**Sheets that contain sulfur, calculated effective hole mass and mean nearest-neighbour distance**

The table lists the effective hole mass and mean nearest-neighbour distance of 12 sheets that contain sulfur, calculated with PBEsol in GPAW 26.7.0.

| crystal | hole mass (mₑ) | mean nearest-neighbour distance (Å) |
|---|---|---|
| GeSn3Se7S | 0.34 | 2.6088 |
| Zr2Se3S | 0.17 | 2.5979 |
| Zr3TeSeS4 | 0.22 | 2.5931 |
| In4SeS3 | 3.93 | 2.5305 |
| Mo2Te2SeS | 1.79 | 2.5200 |
| Al8Te4Se3S | 0.22 | 2.5167 |
| ZrPtS4 | 1.06 | 2.4356 |
| HgBiSe2S | 1.88 | 2.4343 |
| W3TeS5 | 0.47 | 2.4295 |
| Ge4SeS7 | 0.35 | 2.4143 |
| B6Se2C3S | 0.33 | 1.7220 |
| B2CS | 0.42 | 1.6995 |

In this table, the effective hole mass does not follow the mean nearest-neighbour distance in any clear way. In4SeS3 and Mo2Te2SeS have nearly the same mean nearest-neighbour distance (2.5305 Å and 2.5200 Å) but clearly different effective hole mass (3.93 mₑ and 1.79 mₑ).